For 9 crystals of four elements, we calculated the maximum zone-centre phonon frequency without LO shift and formation energy with MACE-MPA-0 in MACE, and the results are gathered in the table below.

| crystal | max. phonon at Γ, no LO shift (cm⁻¹) | formation energy (eV/atom) |
|---|---|---|
| Hg5PbTe5Se (P3m1) | 137.6 | -0.191 |
| NaLaHf2Te6 (Amm2) | 163.4 | -0.820 |
| Cd2Pb2SeS3 (P3m1) | 272.3 | -0.498 |
| MgZnCd2Se4 (P222_1) | 278.3 | -0.806 |
| CoNi2Pd3Si3 (P3m1) | 390.8 | -0.274 |
| BaYAg2O5 (P4/mmm) | 568.2 | -1.651 |
| ScAlGaN3 (I4mm) | 620.0 | -0.985 |
| Sr2PtSO6 (I4/m) | 633.2 | -1.602 |
| Sr2ZrSnO6 (Pmm2) | 734.4 | -2.846 |

The formation energy ranges from -2.846 eV/atom for Sr2ZrSnO6 up to -0.191 eV/atom for Hg5PbTe5Se. There is a general tendency for the formation energy to be lower in crystals whose maximum zone-centre phonon frequency without LO shift is higher.

Not every pair follows this. Although CoNi2Pd3Si3 has a higher maximum zone-centre phonon frequency without LO shift than NaLaHf2Te6 (390.8 cm⁻¹ against 163.4 cm⁻¹), its formation energy is higher (-0.274 eV/atom against -0.820 eV/atom). The mean formation energy is -2.033 eV/atom among the 3 crystals that contain oxygen and -0.596 eV/atom among the rest.